Volume per atom and Fermi velocity for a set of crystals that contain nitrogen

Each of the 13 crystals that contain nitrogen in the table was calculated with PBE using GPAW, and the columns give their volume per atom and Fermi velocity.

| crystal | structure | volume per atom (Å³) | mean Fermi velocity (×10⁵ m/s) |
|---|---|---|---|
| HfNbCN | P3m1 | 11.531 | 4.65 |
| HfN | wurtzite | 14.965 | 3.88 |
| Ti2NCl | P-6m2 | 12.532 | 2.69 |
| TiNbCN | P4/mmm | 10.448 | 7.40 |
| Al2AsN | R3m | 16.365 | 4.47 |
| Ca2N | R-3m | 24.163 | 4.58 |
| Ti2PN | P4/mmm | 12.730 | 5.16 |
| NbRuN2 | P3m1 | 12.548 | 5.24 |
| CeN | rock salt | 16.110 | 1.92 |
| HfWCN | P4/mmm | 11.160 | 7.05 |
| Sn2NCl | R-3m | 20.903 | 5.26 |
| HfMoCN | P3m1 | 11.062 | 3.77 |
| TaNbN2 | P-6m2 | 10.903 | 4.28 |

For these crystals, the Fermi velocity and the volume per atom appear to be unrelated. Of the crystals listed, TiNbCN has the highest Fermi velocity, 7.40 ×10⁵ m/s, and CeN the lowest, 1.92 ×10⁵ m/s. With 4.65 ×10⁵ m/s and 4.58 ×10⁵ m/s, HfNbCN and Ca2N are close in Fermi velocity, yet their volume per atom is 11.531 Å³ and 24.163 Å³ respectively. The 4 crystals that contain carbon have a mean Fermi velocity of 5.72 ×10⁵ m/s, compared with 4.16 ×10⁵ m/s for the rest.